The table below gives the band gap, electron affinity and ionisation energy of 7 films with (11-20) faces. All values were calculated with revPBE in GPAW. Before these calculations, all structures were relaxed with LDA.

| crystal | crystal structure | film | band gap (eV) | electron affinity (eV) | ionisation energy (eV) |
|---|---|---|---|---|---|
| LiTaO3(11-20) | R3c | 10.2 Å | 3.4 | 3.377 | 6.769 |
| ZnCdSe2(11-20) | R3m | 4.1 Å | 2.5 | 3.107 | 5.579 |
| CdHgSeS(11-20) | P3m1 | 6.3 Å | 1.7 | 3.934 | 5.609 |
| AlGaPN(11-20) | P3m1 | 8.6 Å | 1.4 | 3.455 | 4.814 |
| Al2BiAs(11-20) | R3m | 8.4 Å | 0.7 | 3.902 | 4.609 |
| BeGeAs2(11-20) | R3m | 7.6 Å | 0.3 | 4.469 | 4.750 |
| Si3GeSnC3(11-20) | P3m1 | 8.3 Å | 0.2 | 4.063 | 4.233 |

The band gap ranges from 0.2 eV for Si3GeSnC3(11-20) to 3.4 eV for LiTaO3(11-20). If one sorts the crystals by band gap, the ionisation energy mostly increases along with it: a larger band gap tends to come with a higher ionisation energy. The tendency does not hold for ZnCdSe2(11-20) and CdHgSeS(11-20). With 2.5 eV against 1.7 eV, ZnCdSe2(11-20) has the larger band gap, but with 5.579 eV against 5.609 eV, its ionisation energy is lower.